**Data for crystals that contain selenium: band gaps**

The following table contains calculated values of the band gaps for 14 crystals that contain selenium. The calculations were carried out in GPAW with PW91. Prior to these calculations, all structures were relaxed with PBE. It should be noted that the mean atomic mass is taken from the formula rather than from the calculations.

```
crystal        structure  mean atomic mass (u)  band gap (eV)
Zn3SeS2             P3m1                    57          1.314
Zn4SeS3            P-43m                    55          1.711
GaTlSe2             I222                   108          0.299
Zn2Cd2HgSe3S2         Cm                    86          0.410
MgCuSe2             P3m1                    61          0.000
K6TaNbSe16            C2                    74          0.491
MgZnSe2             P3m1                    62          1.514
HgPbSeS             Pmm2                   130          0.000
Pd3Sb2Se2           C2/m                   103          0.000
MgPbSeS             Pmm2                    86          0.354
MgZn3Se2S2          P3m1                    55          1.401
BaV2PbSe6          P-6m2                    92          0.000
Cd2TeSe           P4/mmm                   108          0.000
Mg3ZnSeS3           Amm2                    39          2.357
```

A mean band gap of 1.451 eV is found for the 6 crystals that contain zinc, compared with 0.143 eV for the rest. A larger band gap tends to go with a lower mean atomic mass in this table. An exception is found in Zn2Cd2HgSe3S2 and MgCuSe2: Zn2Cd2HgSe3S2 has the larger band gap of the two (0.410 eV against 0.000 eV), yet its mean atomic mass is higher than that of MgCuSe2 (86 u against 61 u).